Calculated density and volume per atom of 8 crystals of space group P4/mmm are given below. Method: PBEsol. Program: unnamed code.

| crystal | density (g/cm³) | volume per atom (Å³) |
|---|---|---|
| PtSiGe | 9.7 | 16.96 |
| TiMnCo4Sn2 | 9.0 | 13.23 |
| YBi2BrO4 | 8.0 | 16.97 |
| La2AlFeO6 | 7.0 | 10.84 |
| GeSnTe2 | 6.5 | 28.54 |
| Sc2ZrPbO6 | 6.5 | 12.43 |
| NaInO | 5.1 | 16.55 |
| Mg2TeSe | 4.6 | 23.12 |

GeSnTe2 has the largest volume per atom in the table (28.54 Å³), La2AlFeO6 the smallest (10.84 Å³). Volume per atom and density show no clear relation in this table. Density in g/cm³ is 1.6605 times the mean atomic mass in u divided by the volume per atom in Å³.